## Crystals of space group P3_212 compared by lattice parameter c, volume per atom and formation energy

The table below lists the lattice parameter c, volume per atom and formation energy of 8 crystals of space group P3_212, all calculated with r2SCAN in VASP 6.6.1.

```
crystal  c (Å)  volume per atom (Å³)  formation energy (eV/atom)
AlMoSi   6.580                  14.2                      −0.408
TiTaSi   6.993                  15.9                      −0.407
HfTaSi   7.180                  17.6                      −0.302
TaSiGe   6.652                  15.2                      −0.295
AlMoGe   6.675                  14.9                      −0.272
MoSiGe   6.679                  14.2                      −0.212
WSiGe    6.702                  14.2                       0.027
TaSiC    5.887                  12.0                       0.440
```

The largest volume per atom here belongs to HfTaSi, at 17.6 Å³. The smallest volume per atom belongs to TaSiC, at 12.0 Å³. Going up in volume per atom, the lattice parameter c mostly goes up as well: a larger volume per atom tends to come with a larger lattice parameter c. A case that breaks the pattern is TaSiGe. Its volume per atom is larger than that of WSiGe (15.2 Å³ vs. 14.2 Å³), and still its lattice parameter c is smaller, 6.652 Å against 6.702 Å for WSiGe.